# Computed values of outward shift of the neighbours and maximum shift of a host atom for bromine vacancies

The following table contains calculated outward shift of the neighbours and maximum shift of a host atom for 7 bromine vacancies. The calculations used rev-vdW-DF2 as implemented in VASP 6.6.1.

| crystal | crystal structure | defect | mean outward shift of neighbours (Å) | max. shift of a host atom (Å) |
|---|---|---|---|---|
| Ru2Br3Cl3 | Amm2 | Br vacancy (site 2 of 2), cell of 31 atoms | 0.12 | 0.2 |
| CrBrO | Pmmn | Br vacancy, cell of 23 atoms | 0.01 | 0.1 |
| PbBr2 | P6_3mc | Br vacancy (site 1 of 2), cell of 23 atoms | -0.23 | 0.4 |
| BeBr2 | Ibam | Br vacancy, cell of 29 atoms | -0.01 | 0.3 |
| GeIBr | P3m1 | Br vacancy, cell of 26 atoms | -0.17 | 0.2 |
| BiBrO | P4/nmm | Br vacancy, cell of 23 atoms | -0.01 | 0.0 |
| SnBr2 | Pnma | Br vacancy (1-fold site), cell of 23 atoms | 0.71 | 0.7 |

For these crystals, the outward shift of the neighbours and the maximum shift of a host atom appear unrelated. The Br vacancy in SnBr2 has the largest outward shift of the neighbours in the table, 0.71 Å. The smallest value, -0.23 Å, belongs to the Br vacancy in PbBr2.